**Crystals that contain bromine, calculated bulk modulus, shear modulus and Debye temperature**

Below are bulk modulus, shear modulus and Debye temperature of 7 crystals that contain bromine. All values come from r2SCAN+D4 calculations in the unnamed plane-wave code.

| crystal | structure | bulk modulus (GPa) | shear modulus (GPa) | elastic Debye temperature (K) |
|---|---|---|---|---|
| Rb4Br3Cl | Im-3m | 18.59 | 11.1 | 174.6 |
| K4Br3Cl | Im-3m | 20.43 | 11.2 | 206.5 |
| AgBr | zinc blende | 34.02 | 1.6 | 61.6 |
| CuAg3Br4 | P-43m | 37.90 | 1.7 | 63.6 |
| CuAgBr2 | P-4m2 | 41.01 | 2.4 | 77.4 |
| Cu3AgBr4 | P-43m | 46.76 | 5.0 | 114.1 |
| CuBr | zinc blende | 52.07 | 10.9 | 171.4 |

The order of the crystals by Debye temperature is identical to their order by shear modulus.